Below, the surface energy, minimum direct gap, ionisation energy and electron affinity of 12 films that contain silver are shown. These values were obtained from PBEsol calculations in GPAW.

```
crystal          crystal structure    film  surface energy (J/m²)  minimum direct gap (eV)  ionisation energy (eV)  electron affinity (eV)
GaAgTeSe(11-20)               P3m1   7.7 Å                 −0.165                     1.18                   5.386                   4.339
CuAgBrCl(11-20)               P3m1   6.0 Å                  0.041                     1.52                   5.610                   4.094
AgAuI2(11-20)                  R3m   4.6 Å                  0.090                     1.56                   4.972                   3.409
KAgBr2(10-10)                P-3m1   3.7 Å                  0.149                     2.39                   5.258                   2.986
Li2AgCl3(010)                 Immm   7.9 Å                  0.175                     3.10                   5.738                   2.775
AgAuS(100)                    Cmcm   4.5 Å                  0.221                     2.11                   5.214                   3.162
AgInTe2(11-20)                 R3m   8.8 Å                  0.239                     0.48                   4.589                   4.407
NaAgO2(100)                   C2/m   8.4 Å                  0.256                     1.08                   5.452                   4.802
Ag2BrCl(11-20)                R-3m   7.9 Å                  0.339                     0.95                   5.634                   4.683
NaAgO(110)            half-Heusler   3.9 Å                  0.340                     1.73                   4.792                   4.018
AlAgSe2(110)                 I-42d  10.4 Å                  0.383                     1.71                   5.803                   4.146
SrAgSF(100)                 P4/nmm   6.1 Å                  0.825                     0.66                   3.710                   3.049
```

At the top of the range in minimum direct gap stands Li2AgCl3(010), with 3.10 eV. At the bottom stands AgInTe2(11-20), with 0.48 eV. When the crystals are compared, a larger electron affinity is usually matched by a smaller minimum direct gap. AlAgSe2(110) is an exception. Its electron affinity is larger than that of SrAgSF(100) (4.146 eV against 3.049 eV). Yet its minimum direct gap, 1.71 eV, is larger than that of SrAgSF(100), 0.66 eV.